Results for crystals of two elements: mean nearest-neighbour distance, entropy at 298 K, linear thermal expansion coefficient at 300 K and shear modulus

For 9 crystals of two elements, the mean nearest-neighbour distance, entropy at 298 K, linear thermal expansion coefficient at 300 K and shear modulus were calculated with PET-OMAD-S using UPET. The results are tabulated below.

```
crystal	mean nearest-neighbour distance (Å)	entropy at 298 K (J/(K·mol of atoms))	linear thermal expansion at 300 K (×10⁻⁶/K)	shear modulus (GPa)
NbW3 (Fm-3m)	2.75	32.69	5	98.28
CrB (I4_1/amd)	1.95	13.49	6	202.09
VW (CsCl type)	2.64	29.49	6	61.28
Ru2P (antifluorite)	2.37	26.77	7	62.70
V3W (Fm-3m)	2.61	30.05	8	30.77
CoSb (NiAs type)	2.56	32.71	9	69.10
AgIr3 (Cu3Au type)	2.74	39.41	9	113.66
Ni2B (I4/mcm)	2.11	20.76	10	102.89
CsI (CsCl type)	3.90	61.56	44	8.13
```

CsI came out with the largest mean nearest-neighbour distance (3.90 Å), while CrB had the smallest mean nearest-neighbour distance (1.95 Å). The table showed a tendency for the entropy at 298 K to be higher in crystals whose mean nearest-neighbour distance was larger. One case ran the other way: VW, with the larger mean nearest-neighbour distance (2.64 Å against 2.56 Å for CoSb), had an entropy at 298 K of 29.49 J/(K·mol of atoms), lower than the 32.71 J/(K·mol of atoms) of CoSb.